Calculated effective electron mass and band gap for crystals that contain lead

r2SCAN+rVV10 calculations in VASP 6.6.1 supply the effective electron mass and band gap for the 6 crystals that contain lead of this table. Relaxation of the crystal structures was done first, with PBEsol. Some of these crystals exist only on paper, and calculations of this kind do not show which of them can be made.

```
crystal     structure  electron mass (mₑ)  band gap (eV)
Ti2SnPb3O9       P4mm               0.825            2.0
CaPbF4           R-3m               0.576            4.9
SrNb2Pb3O9      P-3m1               0.512            3.0
ScTaPb2O6        Pmm2               0.331            2.9
Sr2HfPbO6      P4/mmm               0.236            1.2
SnPb2TeS2        C2/c               0.123            0.3
```

A larger band gap mostly goes with a larger effective electron mass. Compared with Ti2SnPb3O9, SrNb2Pb3O9 has the larger band gap (3.0 eV against 2.0 eV) and still the smaller effective electron mass (0.512 mₑ against 0.825 mₑ). Of the crystals listed, CaPbF4 has the largest band gap, at 4.9 eV, and SnPb2TeS2 the smallest, at 0.3 eV.